# Elastic constant C12, volume per atom and Debye temperature of crystals of three elements

Calculations with WC in Quantum ESPRESSO 7.5 give the elastic constant C12, volume per atom and Debye temperature of the 11 crystals of three elements listed here.

| crystal | structure | C12 (GPa) | volume per atom (Å³) | elastic Debye temperature (K) |
|---|---|---|---|---|
| HfRh3B | Pm-3m | 148.08 | 13.7 | 422 |
| Sc3SnC | Pm-3m | 42.71 | 18.0 | 528 |
| CsAlO2 | Fd-3m | 84.03 | 16.8 | 405 |
| Sc3PbC | Pm-3m | 42.68 | 18.4 | 446 |
| LaRh3B | Pm-3m | 116.29 | 15.2 | 360 |
| KMgF3 | cubic perovskite | 38.43 | 12.7 | 542 |
| SrHfO3 | cubic perovskite | 74.52 | 13.9 | 509 |
| RbAlO2 | Fd-3m | 83.95 | 16.3 | 437 |
| NaLiCl2 | P4/mmm | 21.56 | 19.8 | 354 |
| TiGeO3 | cubic perovskite | 124.59 | 11.4 | 628 |
| Hg3PbTe4 | P-43m | 33.70 | 37.8 | 72 |

The highest elastic constant C12 in the table belongs to HfRh3B (148.08 GPa), the lowest to NaLiCl2 (21.56 GPa). On the whole, the crystals whose volume per atom is larger are those whose elastic constant C12 is lower. One counterexample is CsAlO2, whose volume per atom of 16.8 Å³ is larger than that of KMgF3 (12.7 Å³), although its elastic constant C12, 84.03 GPa, is higher than the 38.43 GPa of KMgF3.